The following table contains calculated distance to the site's neighbours, substitution energy and change in volume per atom for 11 point defects in crystals that contain copper. All calculations used SevenNet-0 and were run in SevenNet 0.13.0.

```
crystal    crystal structure                      defect  mean distance to neighbours (Å)  substitution energy (eV)  change in volume (%)
Cu                       fcc  Ni-doped, cell of 27 atoms                             2.53                       0.1                −0.583
FeCu2SnS4               Fmm2  Sb-doped, cell of 32 atoms                             2.59                       0.7                 0.306
Al4CuRu                 R-3m  Si-doped, cell of 24 atoms                             2.46                       0.2                −0.826
La2Al7Cu                P4mm  Fe-doped, cell of 40 atoms                             2.35                       0.3                −0.343
CaCuO2                P4/mmm   F-doped, cell of 32 atoms                             2.03                      −1.3                 0.723
CaCuP               P6_3/mmc   S-doped, cell of 24 atoms                             2.37                      −0.6                −0.198
Cu3Ag3N2               P-4m2  Mg-doped, cell of 32 atoms                             2.06                      −1.7                −0.636
Cu4O3               I4_1/amd   P-doped, cell of 28 atoms                             2.13                       2.6                 3.058
Sr2CuAsO6              Fm-3m  In-doped, cell of 40 atoms                             2.09                       2.4                 3.067
CuBiTeO               P4/nmm   F-doped, cell of 32 atoms                             2.53                      −0.1                 0.775
CaCuF4                I4/mcm   O-doped, cell of 24 atoms                             1.84                       2.7                −0.622
```

Across the table, the substitution energy is highest for O-doped CaCuF4 (2.7 eV) and lowest for Mg-doped Cu3Ag3N2 (−1.7 eV). For the crystals considered here, knowing the substitution energy gives little indication of the change in volume per atom. All defects are neutral, and their energies refer to atoms exchanged with the pure elements.